Calculated band gap, mean nearest-neighbour distance and density of states near the Fermi level of single layers

Using RPBE in VASP 6.6.1, I worked out the band gap, mean nearest-neighbour distance and density of states near the Fermi level for 8 single layers, and these calculated values make up the table below.

```
crystal	band gap (eV)	mean nearest-neighbour distance (Å)	DOS within 0.2 eV of the Fermi level (states/eV per atom)
NbTeS	0.000	2.6141	1.16
ReTeS	0.000	2.5240	0.93
ReTe2	0.000	2.7192	0.65
Ge	0.000	2.3871	0.16
SnTeS	0.000	2.8519	0.71
Nb2TeS3	0.000	2.5502	0.88
ReTeSe	0.000	2.6049	0.72
NbSnTe4	0.000	2.8651	0.38
```

The mean nearest-neighbour distance and the density of states near the Fermi level do not appear to be related in any obvious way here. Looking at the mean nearest-neighbour distance, the two ends of the range are NbSnTe4 at 2.8651 Å and Ge at 2.3871 Å.